A table of crystals of space group Pnnm with their volume per atom, maximum atomic spin moment and density

Calculations with PBEsol in VASP give the volume per atom, maximum atomic spin moment and density for the 7 crystals of space group Pnnm in the table below. The mean atomic mass is not a result of the calculations. It follows directly from the formula of each crystal.

```
crystal        volume per atom (Å³)  max. spin moment of an atom (μB)  mean atomic mass (u)  density (g/cm³)
VS2                            15.5                              0.93                  38.4              4.1
Ba2CoSe2Cl2O6                  17.4                              2.54                  50.6              4.8
CoS2                           13.6                              0.78                  41.0              5.0
MnO2                            9.0                              2.42                  29.0              5.3
CrGeTe2                        24.2                              3.65                  95.0              6.5
FeHSe2                         13.6                              0.72                  53.7              6.5
CrSb2                          21.4                              2.01                  98.5              7.7
```

The density is highest for CrSb2, at 7.7 g/cm³, and lowest for VS2, at 4.1 g/cm³. On the whole, the mean atomic mass is higher where the density is higher, although this is a tendency and not a strict rule.

MnO2 and Ba2CoSe2Cl2O6 go against the tendency. Although the density of MnO2 is higher (5.3 g/cm³ versus 4.8 g/cm³), its mean atomic mass is lower than that of Ba2CoSe2Cl2O6 (29.0 u versus 50.6 u). The volume per atom explains the result. For Ba2CoSe2Cl2O6 it is 17.4 Å³, for MnO2 only 9.0 Å³, and this difference outweighs the heavier atoms of Ba2CoSe2Cl2O6, so Ba2CoSe2Cl2O6 is less dense.